We take 19 crystals of space group Pm and compare their mean nearest-neighbour distance and density, calculated with PBEsol using VASP 6.6.1. The mean atomic mass column comes from the formula alone, not from the calculations.

```
crystal        mean nearest-neighbour distance (Å)  density (g/cm³)  mean atomic mass (u)
Ga3In3Sb5P                                    2.62            5.513                  99.5
Hf3TaSi3Ge                                    2.56           10.992                 109.2
Ga6In6SbAs2P9                                 2.43            4.838                  69.1
AlGaIn2As2N2                                  2.11            5.571                  63.0
ZrNiPt2Si4                                    2.42            8.902                  81.6
Ga2In2As3N                                    2.29            5.788                  76.0
In2B2AsPN2                                    1.82            5.615                  48.1
Ti5Ir6Mo                                      2.61           14.032                 124.1
Zn3Ag5                                        2.71            9.785                  91.9
Hf2SiSnO8                                     1.95            7.829                  52.6
Bi2SbAs                                       2.87            8.464                 153.7
In6Sb5As                                      2.76            5.665                 114.4
Si2C                                          1.90            2.891                  22.7
Sc3In2As3N8                                   1.97            4.934                  43.8
Ti7CoSi8                                      2.45            4.553                  38.7
YAlIn2N4                                      2.04            5.724                  50.2
Sn2Pb6TeSe7                                   3.01            7.872                 135.1
Cd3Hg3Te4S2                                   2.67            6.712                 126.1
Al2InBSb2AsP                                  2.36            4.665                  66.1
```

Sort by mean atomic mass and the mean nearest-neighbour distance mostly climbs along, though a few crystals step out of line. Take AlGaIn2As2N2 and Ti7CoSi8: the mean atomic mass is higher for AlGaIn2As2N2 (63.0 u against 38.7 u), but the mean nearest-neighbour distance is smaller (2.11 Å against 2.45 Å). A further case that does not fit is Ti5Ir6Mo against Zn3Ag5. Here Ti5Ir6Mo has the higher mean atomic mass, 124.1 u to 91.9 u, but its mean nearest-neighbour distance is smaller, 2.61 Å to 2.71 Å. Looking at mean nearest-neighbour distance, the range runs from 1.82 Å for In2B2AsPN2 up to 3.01 Å for Sn2Pb6TeSe7.